Crystals of the Cu3Au type: elastic constant C12, entropy at 298 K and maximum zone-centre phonon frequency without LO shift

Below are calculated elastic constant C12, entropy at 298 K and maximum zone-centre phonon frequency without LO shift for 17 crystals of the Cu3Au type. The values come from PET-OMAD-S calculations run in UPET.

| crystal | C12 (GPa) | entropy at 298 K (J/(K·mol of atoms)) | max. phonon at Γ, no LO shift (cm⁻¹) |
|---|---|---|---|
| LaPb3 | 43 | 57.57 | 102.8 |
| NaPb3 | 28 | 55.05 | 139.5 |
| CaTl3 | 30 | 54.59 | 143.3 |
| Ag3Sn | 98 | 46.75 | 161.5 |
| Pt3Sn | 173 | 43.32 | 171.4 |
| ScIn3 | 47 | 41.83 | 185.2 |
| HfZn3 | 56 | 39.31 | 164.6 |
| YPt3 | 138 | 38.95 | 199.7 |
| HfIr3 | 203 | 36.62 | 176.6 |
| ScPd3 | 120 | 35.21 | 211.5 |
| HfRh3 | 176 | 34.12 | 208.6 |
| TiZn3 | 76 | 33.99 | 252.2 |
| ZrRh3 | 166 | 32.59 | 217.1 |
| Al3Cu | 58 | 32.20 | 328.0 |
| TiRh3 | 176 | 30.49 | 221.7 |
| VRh3 | 190 | 29.60 | 234.9 |
| LiAl3 | 33 | 24.36 | 365.3 |

Maximum zone-centre phonon frequency without LO shift and entropy at 298 K mostly move in opposite directions in this set. TiZn3 and TiRh3 do not follow this: TiZn3 has the higher maximum zone-centre phonon frequency without LO shift (252.2 cm⁻¹ against 221.7 cm⁻¹), but its entropy at 298 K is higher (33.99 J/(K·mol of atoms) against 30.49 J/(K·mol of atoms)). Al3Cu and VRh3 also depart from the trend. The maximum zone-centre phonon frequency without LO shift of Al3Cu is higher, 328.0 cm⁻¹ compared with 234.9 cm⁻¹, but its entropy at 298 K of 32.20 J/(K·mol of atoms) is higher than the 29.60 J/(K·mol of atoms) of VRh3.